Properties of crystals that contain manganese: net spin moments per atom

This table contains net spin moments per atom of 9 crystals that contain manganese, computed at the PBE level with CP2K. The geometries used here were obtained from an earlier relaxation with PBEsol. The mean atomic mass is not a calculated result. It follows directly from the chemical formula.

```
crystal            structure  mean atomic mass (u)  net moment per atom (μB)
NaMn4O8                 R-3m                  28.5                       0.8
RbMnF3      cubic perovskite                  39.5                       0.0
Ba2TiMnO6             P4/mmm                  47.3                       0.3
Mn3NiN                 Pm-3m                  47.5                       1.6
MnNi2Sn              Heusler                  72.8                       1.0
La2MnAlSe6            P4/mmm                  83.4                       0.4
MnPtSe2                 Pmma                 102.0                       0.8
BaNbMnSb2              I-4m2                 105.7                       0.5
SrMnBi2               I4/mmm                 140.1                       0.0
```

No consistent tendency links the mean atomic mass to the net spin moment per atom among the listed crystals.